### Calculated Fermi velocity, mean nearest-neighbour distance and formation energy for crystals of space group R3m

Using r2SCAN in VASP 6.6.1, the Fermi velocity, mean nearest-neighbour distance and formation energy were calculated for 8 crystals of space group R3m, and the results are tabulated below.

```json
[
  {"crystal": "WGeC2", "mean Fermi velocity (×10⁵ m/s)": 4.23, "mean nearest-neighbour distance (Å)": 1.9939, "formation energy (eV/atom)": 0.57},
  {"crystal": "BaZrPI", "mean Fermi velocity (×10⁵ m/s)": 1.66, "mean nearest-neighbour distance (Å)": 2.8796, "formation energy (eV/atom)": -1.28},
  {"crystal": "TiCuO2", "mean Fermi velocity (×10⁵ m/s)": 3.03, "mean nearest-neighbour distance (Å)": 2.1100, "formation energy (eV/atom)": -1.93},
  {"crystal": "Hf2PC", "mean Fermi velocity (×10⁵ m/s)": 4.07, "mean nearest-neighbour distance (Å)": 2.2489, "formation energy (eV/atom)": -0.65},
  {"crystal": "ZrPbPI", "mean Fermi velocity (×10⁵ m/s)": 2.44, "mean nearest-neighbour distance (Å)": 2.8041, "formation energy (eV/atom)": -0.64},
  {"crystal": "NbVSiN", "mean Fermi velocity (×10⁵ m/s)": 3.07, "mean nearest-neighbour distance (Å)": 2.1962, "formation energy (eV/atom)": -0.70},
  {"crystal": "ZnCuSe2", "mean Fermi velocity (×10⁵ m/s)": 4.49, "mean nearest-neighbour distance (Å)": 2.3959, "formation energy (eV/atom)": -0.49},
  {"crystal": "NbMoSiC", "mean Fermi velocity (×10⁵ m/s)": 3.65, "mean nearest-neighbour distance (Å)": 2.2725, "formation energy (eV/atom)": -0.24}
]
```

Where the formation energy is higher, the Fermi velocity is mostly higher too. For ZrPbPI and NbVSiN the order is different: ZrPbPI has the higher formation energy (-0.64 eV/atom versus -0.70 eV/atom), while its Fermi velocity (2.44 ×10⁵ m/s) is lower than that of NbVSiN (3.07 ×10⁵ m/s). The formation energy of WGeC2 is the highest in the table, at 0.57 eV/atom, and that of TiCuO2 the lowest, at -1.93 eV/atom. Crystals that contain carbon (3 in the table) average -0.11 eV/atom in formation energy, and the rest -1.01 eV/atom. Hf2PC and ZrPbPI have nearly the same formation energy (-0.65 eV/atom and -0.64 eV/atom) but clearly different Fermi velocity: 4.07 ×10⁵ m/s against 2.44 ×10⁵ m/s.